The table lists the maximum shift of a host atom, defect formation energy and outward shift of the neighbours of 9 point defects in crystals that contain germanium, calculated with PBEsol in GPAW 26.7.0.

| crystal | crystal structure | defect | max. shift of a host atom (Å) | defect formation energy (eV) | mean outward shift of neighbours (Å) |
|---|---|---|---|---|---|
| Li2Ga2SiGe | P-4m2 | Ge-on-Ga antisite, cell of 24 atoms | 0.0 | 0.80 | 0.03 |
| Co4Si3Ge | R3 | Co-on-Ge antisite, cell of 32 atoms | 0.1 | 1.31 | −0.03 |
| SiGeSn | P3m1 | Si-on-Sn antisite (next to 1 Ge and 3 Si), cell of 24 atoms | 0.2 | −0.01 | −0.16 |
| Ge2BiSb3Te8 | Pm | Sb vacancy (next to 3 Sb and 3 Te), cell of 27 atoms | 0.3 | 0.81 | −0.13 |
| SiGe | Cmc2_1 | Si vacancy, +2.4% biaxial strain in the (10-10) plane, cell of 31 atoms | 0.3 | 2.77 | −0.21 |
| Si2Ge3C | Imm2 | C vacancy, cell of 29 atoms | 0.4 | −0.74 | −0.03 |
| Si7Ge5 | R3 | Si vacancy (next to 1 Ge and 3 Si), cell of 23 atoms | 0.4 | 3.19 | −0.36 |
| SiGe3 | C2/m | Ge vacancy (next to 2 Ge and 2 Si), cell of 31 atoms | 0.5 | 2.97 | −0.38 |
| Si3Ge | Pmn2_1 | Ge vacancy, cell of 31 atoms | 0.5 | 3.49 | −0.37 |

The defect formation energy ranges from −0.74 eV for the C vacancy in Si2Ge3C to 3.49 eV for the Ge vacancy in Si3Ge. A larger outward shift of the neighbours tends to go with a lower defect formation energy. One exception is the Co-on-Ge antisite in Co4Si3Ge. Its outward shift of the neighbours is larger than that of the Si-on-Sn antisite in SiGeSn, −0.03 Å against −0.16 Å, but its defect formation energy is higher, 1.31 eV against −0.01 eV.